Here the effective electron mass, elastic constant C13 and minimum optical phonon frequency of 20 crystals of space group P-42m are shown. Each value was calculated in VASP, with PBEsol as the method.

| crystal | electron mass (mₑ) | C13 (GPa) | min. optical phonon at Γ (cm⁻¹) |
|---|---|---|---|
| ScGaB2N4 | 1.12 | 166 | 206.15 |
| Zr3HfO8 | 0.78 | 68 | 98.52 |
| AlGaB2N4 | 0.54 | 175 | 272.82 |
| AlGaB2As4 | 0.37 | 62 | 103.52 |
| Y2ScAlN4 | 0.34 | 128 | 131.25 |
| ScAl2GaN4 | 0.31 | 152 | 206.69 |
| AlGa2BN4 | 0.29 | 168 | 199.75 |
| Y2ScGaN4 | 0.29 | 123 | 123.20 |
| ScAl2InN4 | 0.27 | 141 | 167.09 |
| ScAlGa2N4 | 0.27 | 145 | 180.99 |
| Al2CdTe4 | 0.25 | 23 | 48.50 |
| Li2HgI4 | 0.24 | 11 | 31.94 |
| YAl2GaN4 | 0.23 | 140 | 169.39 |
| YAl2InN4 | 0.22 | 132 | 135.10 |
| CaAl2Te4 | 0.21 | 18 | 45.35 |
| Al2GaInN4 | 0.21 | 144 | 152.86 |
| Al4SbAsP2 | 0.20 | 55 | 81.73 |
| Ag2HgI4 | 0.19 | 14 | 24.79 |
| YGa2InN4 | 0.17 | 125 | 128.19 |
| Al4Bi2SbAs | 0.03 | 39 | 42.40 |

- Of all crystals in the table, AlGaB2N4 has the highest elastic constant C13, 175 GPa, while Li2HgI4 has the lowest elastic constant C13, 11 GPa.
- It can be seen that minimum optical phonon frequency and elastic constant C13 mostly rise together: the crystals with a higher minimum optical phonon frequency usually have a higher elastic constant C13.
- The trend does not hold everywhere. Compared with AlGa2BN4, ScAl2GaN4 has a higher minimum optical phonon frequency (206.69 cm⁻¹ against 199.75 cm⁻¹), but its elastic constant C13 is lower (152 GPa against 168 GPa).
- A second case of this kind is given by YAl2GaN4 and Al2GaInN4. The minimum optical phonon frequency is 169.39 cm⁻¹ for YAl2GaN4 and 152.86 cm⁻¹ for Al2GaInN4, so it is higher for YAl2GaN4. The elastic constant C13, however, is 140 GPa for YAl2GaN4 and 144 GPa for Al2GaInN4, which means that it is lower for YAl2GaN4.
- When the mean elastic constant C13 is taken separately, 145 GPa is obtained for the 12 crystals that contain nitrogen and 36 GPa for the others.